## Calculated band gaps for crystals of space group R-3c

We calculated the band gaps of 13 crystals of space group R-3c with PBE, using GPAW, and collect the values below. Structures used here come from earlier relaxations with PBEsol. The mean atomic mass column is computed from the chemical formula alone.

```
crystal	band gap (eV)	mean atomic mass (u)
Ag2I3	0.00	119
Lu2S3	2.41	89
AlGaSe3	0.00	67
In2S3	0.52	65
LuYO3	3.12	62
Zr3N2	0.00	60
KBiO3	0.15	59
WO3	0.62	58
NiAsO3	0.00	36
YAlO3	5.08	33
Sc2O3	4.24	28
Al2O3	6.14	20
CaCO3	5.10	20
```

As the mean atomic mass grows, the band gap tends to fall, though not in every case. Lu2S3 and NiAsO3 go against this tendency. Lu2S3 has the higher mean atomic mass (89 u against 36 u), yet its band gap, 2.41 eV, is larger than that of NiAsO3, 0.00 eV. Crystals that contain oxygen (8 in the table) reach a mean band gap of 3.06 eV, compared with 0.59 eV for the rest.